**Crystals of space group P3m1 that contain phosphorus compared by band gaps**

For 6 crystals of space group P3m1 that contain phosphorus, we calculated the band gaps with LDA, using GPAW with local orbitals. The results are collected in the table that follows. Before these calculations, each structure was relaxed with another method, PBE. Unlike the other columns, the mean atomic mass requires no calculation of the crystal. The formula alone fixes it.

| crystal | band gap (eV) | mean atomic mass (u) |
|---|---|---|
| GaAlP2 | 1.501 | 39.7 |
| AlGa2P3 | 1.575 | 43.2 |
| InPN2 | 0.000 | 43.5 |
| Al3SbAsP | 0.446 | 51.4 |
| Ga3SbAsP | 0.000 | 72.8 |
| In3SbAsP | 0.000 | 95.4 |

Although AlGa2P3 and InPN2 share almost the same mean atomic mass, 43.2 u and 43.5 u, the band gap of AlGa2P3 is 1.575 eV and that of InPN2 is 0.000 eV. Crystals with a higher mean atomic mass tend to have a smaller band gap. One exception is AlGa2P3. Its mean atomic mass of 43.2 u is higher than the 39.7 u of GaAlP2, but its band gap, at 1.575 eV, is larger than that of GaAlP2, at 1.501 eV. On average, the band gap is 1.174 eV for the 3 crystals that contain aluminium and 0.000 eV for the remaining ones.